**Crystals that contain arsenic compared by longitudinal speed of sound, Poisson's ratio, Young's modulus and bulk modulus**

Here we give calculated longitudinal speed of sound, Poisson's ratio, Young's modulus and bulk modulus for 7 crystals that contain arsenic. All values come from optB88-vdW runs in SIESTA.

| crystal | longitudinal speed of sound (km/s) | Poisson's ratio | Young's modulus (GPa) | bulk modulus (GPa) |
|---|---|---|---|---|
| TaNbAs2 (Imm2) | 5.4 | 0.275 | 225.6 | 167.5 |
| Sc2AsPO8 (I-4m2) | 8.0 | 0.300 | 188.6 | 157.2 |
| GaBAsP (R3m) | 6.4 | 0.200 | 162.5 | 90.2 |
| BaAgAs (P-6m2) | 3.8 | 0.257 | 75.9 | 52.0 |
| GaInAs2 (P-4m2) | 4.2 | 0.270 | 73.1 | 52.9 |
| Li2PbAsN (P4/mmm) | 3.9 | 0.303 | 68.6 | 57.9 |
| BaLiAs (P-6m2) | 3.9 | 0.225 | 58.7 | 35.5 |

In this set, the bulk modulus is highest for TaNbAs2 (167.5 GPa) and lowest for BaLiAs (35.5 GPa). Crystals with a higher bulk modulus tend to have a higher Young's modulus as well. Li2PbAsN runs against this trend: its bulk modulus is higher than that of BaAgAs (57.9 GPa against 52.0 GPa), yet its Young's modulus, at 68.6 GPa, is lower than the 75.9 GPa of BaAgAs.